# Selected crystals of space group P2/m and their calculated shear modulus, bulk modulus and minimum optical phonon frequency

This table gives calculated values of the shear modulus, bulk modulus and minimum optical phonon frequency for 17 crystals of space group P2/m. The calculations used PET-OMat-S and were carried out in UPET.

| crystal | shear modulus (GPa) | bulk modulus (GPa) | min. optical phonon at Γ (cm⁻¹) |
|---|---|---|---|
| CoNiW2Si8 | 67.75 | 166.19 | −71.8 |
| TiNb2N3 | 95.51 | 270.15 | −174.9 |
| NaCrMoS4 | 18.63 | 35.21 | −168.4 |
| WMoTeO9 | 105.59 | 152.10 | −335.4 |
| CoNiPt | 90.41 | 196.95 | 69.9 |
| Cd2Au3Pd2Si3 | 19.77 | 104.33 | 16.1 |
| VPdTe2S2 | 21.30 | 33.25 | 47.7 |
| Li4YNbN4 | 96.92 | 117.62 | −227.8 |
| NbVC | 94.51 | 204.99 | 177.0 |
| Ti2CoRuSi8 | 63.37 | 128.03 | −109.2 |
| ZrHf3O8 | 96.16 | 207.00 | 77.3 |
| TiPdTe2S2 | 19.85 | 32.92 | −70.0 |
| HfTa2N3 | 80.17 | 283.00 | −158.6 |
| FeCoPd2 | 67.72 | 163.28 | 39.2 |
| Fe7Co5Ni2 | 48.71 | 165.91 | 81.3 |
| Al5Ni | 34.56 | 98.26 | 93.3 |
| HfTi7N8 | 152.00 | 268.36 | 119.0 |

The highest minimum optical phonon frequency in the table belongs to NbVC, with 177.0 cm⁻¹. The lowest minimum optical phonon frequency is that of WMoTeO9, with −335.4 cm⁻¹. In the present set, the bulk modulus offers no clear indication of the minimum optical phonon frequency. Although the bulk modulus of TiNb2N3 (270.15 GPa) is close to that of HfTi7N8 (268.36 GPa), the two crystals differ markedly in minimum optical phonon frequency: −174.9 cm⁻¹ against 119.0 cm⁻¹.

Where a phonon frequency in the table is negative, the value is to be read as imaginary, and the structure is accordingly not stable in this form. Calculations of this kind do not establish whether all of these crystals can be synthesized, and some of them exist only as theoretical structures.